# Formation energy, density and volume per atom of crystals of space group P2_1/m

Calculated formation energy, density and volume per atom of 13 crystals of space group P2_1/m are given below. Method: MACE-MPA-0+D3(BJ). Program: MACE 0.3.16. Unlike the other values, the mean atomic mass is not computed. It is derived from the formula.

| crystal | formation energy (eV/atom) | mean atomic mass (u) | density (g/cm³) | volume per atom (Å³) |
|---|---|---|---|---|
| LaLuS3 | -2.19 | 82 | 5.52 | 24.7 |
| ZrTiSe4 | -1.16 | 76 | 5.90 | 21.3 |
| HfS3 | -1.38 | 69 | 5.78 | 19.7 |
| BaSO3 | -2.46 | 43 | 4.27 | 16.9 |
| SrSO3 | -2.45 | 34 | 3.79 | 14.7 |
| CsPH2O4 | -2.06 | 29 | 3.25 | 14.7 |
| TaNbO5 | -2.85 | 51 | 5.89 | 14.2 |
| Ge2SnN4 | -0.08 | 46 | 5.48 | 13.8 |
| LuYO3 | -3.81 | 62 | 7.96 | 13.0 |
| ZrSi2N4 | -1.17 | 29 | 3.91 | 12.3 |
| Ge2SiN4 | -0.56 | 33 | 4.63 | 11.7 |
| HfSnO4 | -2.78 | 60 | 8.71 | 11.5 |
| ZrHfO4 | -3.66 | 56 | 8.17 | 11.3 |

The highest density belongs to HfSnO4, at 8.71 g/cm³. The lowest belongs to CsPH2O4, at 3.25 g/cm³. Crystals with a higher density mostly have a higher mean atomic mass as well. The tendency does not hold for ZrHfO4 and LaLuS3. Although the density of ZrHfO4 (8.17 g/cm³) is higher than that of LaLuS3 (5.52 g/cm³), its mean atomic mass (56 u) is lower than that of LaLuS3 (82 u). LaLuS3 has heavier atoms than ZrHfO4 yet the lower density. With density equal to mean atomic mass over volume per atom, the explanation is the space each atom of LaLuS3 occupies, 24.7 Å³ against 11.3 Å³. The density of ZrTiSe4 (5.90 g/cm³) is close to that of TaNbO5 (5.89 g/cm³). Their mean atomic masses differ clearly: 76 u against 51 u.